For 14 point defects in crystals that contain zirconium, the defect formation energy and density of states near the Fermi level were calculated with PBEsol in VASP and collected in the table below.

```
crystal     crystal structure                                                              defect  defect formation energy (eV)  DOS within 0.4 eV of the Fermi level (states/eV per atom)
Zr4C3N                  Pm-3m                  Zr vacancy (next to 4 C and 2 N), cell of 31 atoms                          7.42                                                      0.202
Ba2ZrTaO6              P4/mmm                          O vacancy (next to 2 Zr), cell of 29 atoms                          6.65                                                      0.249
ZrTiC2                   R-3m                                        Zr vacancy, cell of 27 atoms                          9.01                                                      0.293
ZrHf4N5                  R-3m                           N vacancy (site 1 of 3), cell of 29 atoms                          3.58                                                      0.309
ZrCuSiP                P4/nmm                                    P interstitial, cell of 33 atoms                          3.34                                                      0.315
ZrTi4N5                  I4/m                                    O interstitial, cell of 31 atoms                          1.33                                                      0.376
ZrTi5N6                 P-3m1                           N vacancy (site 1 of 3), cell of 47 atoms                          3.12                                                      0.395
SrCaZr2Al8                R3m  Al-on-Zr antisite (next to 12 Al, 1 Sr and 3 Zr), cell of 36 atoms                          2.00                                                      0.477
ZrTiSi2                Pmn2_1          Si vacancy (next to 2 Si, 3 Ti and 4 Zr), cell of 31 atoms                          3.04                                                      0.503
ZrPtSi2                Pmc2_1          Si vacancy (next to 2 Pt, 4 Si and 4 Zr), cell of 31 atoms                          2.33                                                      0.516
Zr3CN                     R32                                         C vacancy, cell of 29 atoms                          1.61                                                      0.614
ScZrCu2                P4/mmm                                 Sc-on-Cu antisite, cell of 32 atoms                          1.36                                                      1.069
Zr2Ta3                   R-3m                                        Zr vacancy, cell of 34 atoms                          0.45                                                      1.242
ZrNb2             cubic Laves                                        Nb vacancy, cell of 23 atoms                          1.49                                                      1.278
```

No crystal in the table exceeded the Zr vacancy in ZrTiC2 in defect formation energy, which came to 9.01 eV, and none fell below the Zr vacancy in Zr2Ta3, at 0.45 eV. A higher defect formation energy mostly went together with a lower density of states near the Fermi level.

The tendency did not hold for the Si vacancy in ZrPtSi2 and the O interstitial in ZrTi4N5. With a higher defect formation energy (2.33 eV against 1.33 eV), the Si vacancy in ZrPtSi2 nevertheless had the higher density of states near the Fermi level of the two (0.516 states/eV per atom against 0.376 states/eV per atom). A mean defect formation energy of 6.01 eV was found for the 3 crystals that contain carbon, compared with 2.61 eV for the remainder. Each defect was neutral, and its energy was referred to atoms exchanged with the pure elements.